**A table of maximum atomic spin moment, volume per atom and formation energy for crystals that contain arsenic**

In this example, VASP 6.6.1 and PBE were used to calculate the maximum atomic spin moment, volume per atom and formation energy for 16 crystals that contain arsenic, and the results are collected in the table below. Unlike the other columns, the mean atomic mass comes from the formula alone, not from the calculations.

| crystal | structure | max. spin moment of an atom (μB) | mean atomic mass (u) | volume per atom (Å³) | formation energy (eV/atom) |
|---|---|---|---|---|---|
| Cs2MnAs2 | Cmcm | 3.25 | 94 | 35.2 | -0.32 |
| NbCr2As12 | C2/c | 1.54 | 73 | 19.1 | -0.12 |
| Hf9Mn3ReAs | P6_3/mmc | 1.28 | 145 | 18.9 | -0.26 |
| NbMnAs5 | Pnma | 2.80 | 75 | 18.4 | -0.21 |
| LaCoAsO | P4/nmm | 0.55 | 72 | 17.4 | -1.88 |
| Nb4Mn4As7 | Fmm2 | 2.15 | 74 | 15.1 | -0.28 |
| Co2Ag2As | Cccm | 1.27 | 82 | 15.0 | 0.21 |
| Fe4SbAs | F-43m | 2.55 | 70 | 14.8 | 0.03 |
| NbCoAs | Pnma | 0.00 | 76 | 14.2 | -0.52 |
| ScCr4As2 | P4_2/mnm | 0.00 | 58 | 14.0 | -0.27 |
| Sc2Cr3Co9As7 | P-6 | 1.87 | 62 | 13.5 | -0.36 |
| TaCo2As | I4_1/amd | 1.36 | 93 | 13.5 | -0.22 |
| CrFe4As2 | P4_2/mnm | 3.09 | 61 | 13.1 | 0.02 |
| Fe3NiAs2 | Pmc2_1 | 2.31 | 63 | 12.6 | -0.07 |
| Co2NiAs | I-4 | 1.52 | 63 | 12.0 | -0.07 |
| Mn21B6As2 | Fm-3m | 2.40 | 47 | 10.1 | -0.18 |

One trend stands out: when the mean atomic mass is higher, the volume per atom is in most cases larger too. Looking closely, TaCo2As and LaCoAsO do not fit the pattern. The mean atomic mass is 93 u for TaCo2As and 72 u for LaCoAsO, while the volume per atom is 13.5 Å³ for TaCo2As and 17.4 Å³ for LaCoAsO, so the volume per atom of TaCo2As is smaller. Two crystals, Cs2MnAs2 and TaCo2As, have nearly equal mean atomic mass (94 u, 93 u). Their volume per atom, on the other hand, is clearly different: 35.2 Å³ compared with 13.5 Å³.